# Table of computed maximum atomic spin moment and gap between filled and empty levels for point defects in crystals that contain titanium

Listed below are 8 point defects in crystals that contain titanium together with their maximum atomic spin moment and gap between filled and empty levels. These quantities were computed with HSE06, and the calculations were run in the unnamed code. The calculations rest on crystal structures obtained beforehand by relaxation with PBE.

| crystal | crystal structure | defect | max. spin moment of an atom (μB) | gap between filled and empty levels (eV) |
|---|---|---|---|---|
| SrTiO3 | cubic perovskite | Fe-doped, cell of 40 atoms | 3.609 | 0.0 |
| Ba2TiPbO6 | P4mm | Ti vacancy, cell of 39 atoms | 0.882 | 0.0 |
| BaSr2Ti3O9 | P-3m1 | V-doped, cell of 45 atoms | 0.782 | 2.1 |
| Ti3GeO8 | P2/m | Ti vacancy (site 1 of 2), cell of 47 atoms | 0.750 | 0.1 |
| Zr3TiO8 | I-42m | Li interstitial, cell of 25 atoms | 0.660 | 1.0 |
| Mg2TiGeO6 | R3 | F-doped, cell of 40 atoms | 0.619 | 0.9 |
| TiSi2O6 | C2 | F-doped, cell of 36 atoms | 0.587 | 2.6 |
| PbTiO3 | Cmm2 | P-doped, −2.4% biaxial strain in the (110) plane, cell of 40 atoms | 0.328 | 1.2 |

The largest maximum atomic spin moment in the table belongs to Fe-doped SrTiO3, with 3.609 μB. The smallest maximum atomic spin moment is that of P-doped PbTiO3, with 0.328 μB. The table shows a tendency for the gap between filled and empty levels to decrease as the maximum atomic spin moment increases, such that crystals with a larger maximum atomic spin moment mostly have a smaller gap between filled and empty levels. One deviation concerns V-doped BaSr2Ti3O9 and F-doped Mg2TiGeO6. The maximum atomic spin moment is larger for V-doped BaSr2Ti3O9, at 0.782 μB against 0.619 μB, but the gap between filled and empty levels of V-doped BaSr2Ti3O9, 2.1 eV, is larger than that of F-doped Mg2TiGeO6, 0.9 eV.